**Electron affinity and band gap of films with (001) faces, as calculated**

The table below lists 12 films with (001) faces with their electron affinity and band gap. All of these values come from r2SCAN calculations run in VASP 6.6.1. One thing to keep in mind is that the structures were relaxed with PBEsol before these calculations were done.

```
crystal     crystal structure             film  electron affinity (eV)  band gap (eV)
CoSbS(001)              P2_13           11.5 Å                   4.556          0.319
GeO2(001)            I4_1/amd           13.7 Å                   6.515          0.386
AgF(001)            rock salt            4.9 Å                   5.328          0.672
CdSb(001)                Pbca           17.1 Å                   3.900          0.701
PbS(001)            rock salt           14.7 Å                   3.353          0.985
CrO2(001)            P4_2/mnm            5.8 Å                   5.710          1.027
BaS2(001)                Cmcm           15.0 Å                   2.767          1.153
PbTe(001)           rock salt           12.9 Å                   3.342          1.332
SiGe(001)                C2/m  6.7 Å, H-capped                   3.456          1.720
CaTe(001)           rock salt           18.9 Å                   2.854          1.966
SiO2(001)            P4_12_12           10.6 Å                   4.136          4.271
CsBr(001)           rock salt            3.6 Å                   0.860          4.909
```

If you sort by band gap, the electron affinity tends to drop as you go along. It is a tendency, not a strict rule. Not every pair fits. For SiO2(001) the band gap is 4.271 eV and for BaS2(001) it is 1.153 eV, so SiO2(001) is ahead there. Its electron affinity, however, is larger: 4.136 eV for SiO2(001), 2.767 eV for BaS2(001). The electron affinity spans from 0.860 eV for CsBr(001) up to 6.515 eV for GeO2(001). Group the crystals into those that contain oxygen, 3 of them, and the others. The mean electron affinity is 5.454 eV for the first group and 3.380 eV for the second.